Calculated values of densities for 6 crystals of space group Cmc2_1 follow. Method: r2SCAN. Program: the unnamed code. Mean atomic mass: from the formula, not computed.

| crystal | density (g/cm³) | mean atomic mass (u) |
|---|---|---|
| PbS | 7.2 | 120 |
| Ga2InN3 | 6.5 | 49 |
| CsOH | 4.5 | 50 |
| SiC | 3.2 | 20 |
| HBr | 2.8 | 40 |
| B3H5 | 0.8 | 5 |

The highest density belongs to PbS, at 7.2 g/cm³. The lowest density belongs to B3H5, at 0.8 g/cm³. In most cases, the mean atomic mass is higher where the density is higher.

One case against the trend: for Ga2InN3 the density is 6.5 g/cm³ and the mean atomic mass is 49 u, for CsOH the density is 4.5 g/cm³ and the mean atomic mass is 50 u. The higher density here comes with the lower mean atomic mass. CsOH has heavier atoms than Ga2InN3 and is still less dense. Its volume per atom is 18.6 Å³, that of Ga2InN3 12.6 Å³, and this settles it. Mean density: 2.7 g/cm³ for the 3 crystals that contain hydrogen, 5.6 g/cm³ for the rest.